The following values of formation energy and band gap were computed for 9 crystals of space group P4mm that contain oxygen. All calculations were performed with PBEsol in VASP 6.6.1.

```
crystal     formation energy (eV/atom)  band gap (eV)
Y2CoNiO6                        -2.182           0.00
CoNiAs2O6                       -0.762           0.00
InAuSeO                         -0.241           0.00
CuBiO2                          -0.776           0.00
KBiO2                           -1.233           0.86
PbTiO3                          -2.417           1.65
NaNbO3                          -2.593           1.69
SrZrTiPbO6                      -2.903           1.80
KLaScTaO6                       -3.189           1.92
```

Crystals with a higher formation energy are generally found to have a smaller band gap, although the trend is not followed in every case. Exceptions do occur. For KBiO2, a formation energy of -1.233 eV/atom is found together with a band gap of 0.86 eV, and for Y2CoNiO6, a formation energy of -2.182 eV/atom together with a band gap of 0.00 eV. Thus KBiO2 has the higher formation energy, but its band gap is larger.